Crystals of three elements: static permittivity and band gap

Calculations with PBE in the unnamed code supply the static permittivity and band gap of 15 crystals of three elements, and these values make up the table below.

```
crystal,static relative permittivity,band gap (eV)
Cs2SiF6 (Fm-3m),6,6.860
CaMg2N2 (P-3m1),19,2.015
Mg2SiO4 (spinel),8,4.771
Si5GeN8 (R-3m),14,2.389
HfPtSi (half-Heusler),19,1.264
GaAlN2 (R-3m),35,2.172
MgAl2S4 (spinel),11,2.535
Ga3AlN4 (Pm),10,2.212
Sc2InN3 (C2/m),52,1.475
Be2SeS (P-4m2),8,2.521
Zn3CdS4 (P3m1),10,1.505
MgGeN2 (Pna2_1),9,2.613
GaAgO2 (P6_3/mmc),12,0.592
Ga2HgS4 (I-4),12,1.549
ScAgO2 (P6_3/mmc),14,2.169
```

The static permittivity is highest for Sc2InN3, which reaches 52, and lowest for Cs2SiF6, which has 6. On the whole, crystals with a higher static permittivity have a smaller band gap. The tendency does not hold in every case. Compare GaAlN2 and GaAgO2: the former has the higher static permittivity (35 against 12), but its band gap is larger (2.172 eV against 0.592 eV).

The band gaps obtained with PBE usually fall below the measured values.